**Calculated density and volume per atom of crystals of three elements**

Below are density and volume per atom of 11 crystals of three elements, all computed with PBE in VASP.

\begin{tabular}{lrrr}
\hline
crystal & structure & density (g/cm³) & volume per atom (Å³) \\
\hline
B6PN5 & Cm & 3.334 & 6.88 \\
SiGeC14 & Imm2 & 3.917 & 7.12 \\
Ga6AsP5 & C2 & 4.213 & 21.29 \\
LaAlGe & I4\_1md & 5.583 & 23.65 \\
Ge3SnSb4 & P-3m1 & 6.537 & 26.15 \\
ZnSiBi2 & R3m & 6.644 & 31.96 \\
ZrHfSe4 & P4/nbm & 6.731 & 24.08 \\
CrFeB & Fmmm & 7.283 & 9.02 \\
LuFeO3 & P6\_3cm & 7.695 & 12.03 \\
GaAg6Sb & P-6m2 & 9.260 & 18.80 \\
In4Ni3Pt & R3 & 10.234 & 16.84 \\
\hline
\end{tabular}

The volume per atom is largest for ZnSiBi2, at 31.96 Å³, and smallest for B6PN5, at 6.88 Å³. Density and volume per atom are not clearly related in these data. Density is the mean atomic mass divided by the volume per atom. With mass in u and volume in Å³, multiplying by 1.6605 gives g/cm³.